Calculated work function and density of states near the Fermi level for films that contain nitrogen

For 8 films that contain nitrogen we now have work function and density of states near the Fermi level, calculated at the RPBE level in SIESTA 5.4.2. They are all in the table. All geometries had been relaxed with PBE before this step.

```
crystal          crystal structure    film  work function (eV)  DOS within 0.2 eV of the Fermi level (states/eV per atom)
Ta6CN5(010)                   Amm2   4.6 Å                4.05                                                        1.0
Hf3TiNb2N6(100)               C2/m   6.7 Å                1.96                                                        0.4
Zr2CN(010)                    C2/m   6.6 Å                2.50                                                        0.5
TiNb3N4(11-20)               P-6m2   5.9 Å                3.43                                                        0.6
HfTi2N3(001)                  Immm  13.9 Å                2.86                                                        0.4
Ta3CN2(010)                   Amm2   9.2 Å                4.08                                                        0.5
Hf2CrN3(10-10)               P-3m1  11.0 Å                3.23                                                        0.4
HfN(001)                 rock salt  18.2 Å                1.82                                                        0.3
```

- Of all crystals in the table, Ta3CN2(010) has the largest work function (4.08 eV) and HfN(001) the smallest work function (1.82 eV).
- There is a general tendency for a higher density of states near the Fermi level to come with a larger work function.
- Compare Zr2CN(010) with Hf2CrN3(10-10): density of states near the Fermi level is 0.5 states/eV per atom and 0.4 states/eV per atom, work function is 2.50 eV and 3.23 eV. So Zr2CN(010) has the higher density of states near the Fermi level but the smaller work function.
- On average, the work function is 2.47 eV for the 4 crystals that contain hafnium and 3.52 eV for the others.